This table lists the ionisation energy, electron affinity and band gap of 10 films with (100) faces. All values were calculated with LDA in CP2K.

```
crystal	crystal structure	film	ionisation energy (eV)	electron affinity (eV)	band gap (eV)
SiGe(100)	Iba2	6.8 Å, H-capped	4.02	3.410	0.61
GePbTe2(100)	–	12 Å, Pb at the surface	4.21	3.602	0.61
GeSn(100)	Pmma	6.5 Å, H-capped	4.42	3.345	1.08
Si3Sn(100)	Pmma	8.0 Å, H-capped	4.50	3.822	0.68
Si3Ge(100)	Pmn2_1	7.8 Å, H-capped	4.55	3.385	1.17
SiGe5(100)	Imm2	4.0 Å, H-capped	4.64	2.492	2.15
GaAlP2(100)	P-4m2	13.4 Å	5.60	4.759	0.84
BSbO4(100)	I-4	4.8 Å	6.43	3.171	3.26
TiSiO4(100)	Cmmm	6.2 Å	8.14	4.943	3.20
SiO2(100)	–	8 Å, O at the surface	8.68	1.927	6.75
```

Look at the 3 crystals that contain oxygen. On average their band gap is 4.40 eV. For all the others it is 1.02 eV. Now compare band gap and ionisation energy. Crystals with a larger band gap mostly have a higher ionisation energy as well. This is a tendency, not a strict rule. Here is a case that breaks the rule. Si3Ge(100) has a band gap of 1.17 eV, GaAlP2(100) one of 0.84 eV. So the band gap is larger for Si3Ge(100). Its ionisation energy is 4.55 eV, though, and that is lower than 5.60 eV for GaAlP2(100).